Here are 12 crystals that contain oxygen, with their effective hole mass and minimum direct gap as calculated with r2SCAN using VASP. The structures themselves come from an earlier relaxation with PBEsol. The mean atomic mass is not a result of the calculations. It follows directly from the chemical formula.

```json
[
  {"crystal": "SrPbO2 (P4/mmm)", "hole mass (mₑ)": 0.1, "mean atomic mass (u)": 82, "minimum direct gap (eV)": 0.47},
  {"crystal": "HfTiSn2O6 (P4/mmm)", "hole mass (mₑ)": 0.4, "mean atomic mass (u)": 56, "minimum direct gap (eV)": 1.38},
  {"crystal": "LaNbO4 (P-4m2)", "hole mass (mₑ)": 8.1, "mean atomic mass (u)": 49, "minimum direct gap (eV)": 2.39},
  {"crystal": "ZrTiPb2O6 (I4/m)", "hole mass (mₑ)": 0.7, "mean atomic mass (u)": 65, "minimum direct gap (eV)": 2.63},
  {"crystal": "Al4GaBi3O12 (R3)", "hole mass (mₑ)": 2.7, "mean atomic mass (u)": 50, "minimum direct gap (eV)": 3.14},
  {"crystal": "Sc2ZnO4 (R3m)", "hole mass (mₑ)": 1.1, "mean atomic mass (u)": 31, "minimum direct gap (eV)": 3.57},
  {"crystal": "ZnSnBi2O6 (R3)", "hole mass (mₑ)": 2.1, "mean atomic mass (u)": 70, "minimum direct gap (eV)": 3.69},
  {"crystal": "Mg2Te3O8 (C2/c)", "hole mass (mₑ)": 1.3, "mean atomic mass (u)": 43, "minimum direct gap (eV)": 3.88},
  {"crystal": "LaScO3 (P3m1)", "hole mass (mₑ)": 2.0, "mean atomic mass (u)": 46, "minimum direct gap (eV)": 4.25},
  {"crystal": "LaLuSc2O6 (R32)", "hole mass (mₑ)": 0.8, "mean atomic mass (u)": 50, "minimum direct gap (eV)": 4.45},
  {"crystal": "TiSi2O6 (C2)", "hole mass (mₑ)": 2.7, "mean atomic mass (u)": 22, "minimum direct gap (eV)": 4.82},
  {"crystal": "Mg2SiGeO6 (R3)", "hole mass (mₑ)": 2.3, "mean atomic mass (u)": 25, "minimum direct gap (eV)": 5.53}
]
```

Mg2SiGeO6 tops the list for minimum direct gap with 5.53 eV, while SrPbO2 comes last with 0.47 eV. Where the minimum direct gap is larger, the mean atomic mass is mostly lower. Not every pair fits. With a minimum direct gap of 3.69 eV, ZnSnBi2O6 is ahead of LaNbO4 at 2.39 eV, but its mean atomic mass of 70 u is higher than the 49 u of LaNbO4. Likewise, the minimum direct gap of LaLuSc2O6 is larger than that of Sc2ZnO4, 4.45 eV compared with 3.57 eV, and still its mean atomic mass is higher: 50 u for LaLuSc2O6, 31 u for Sc2ZnO4.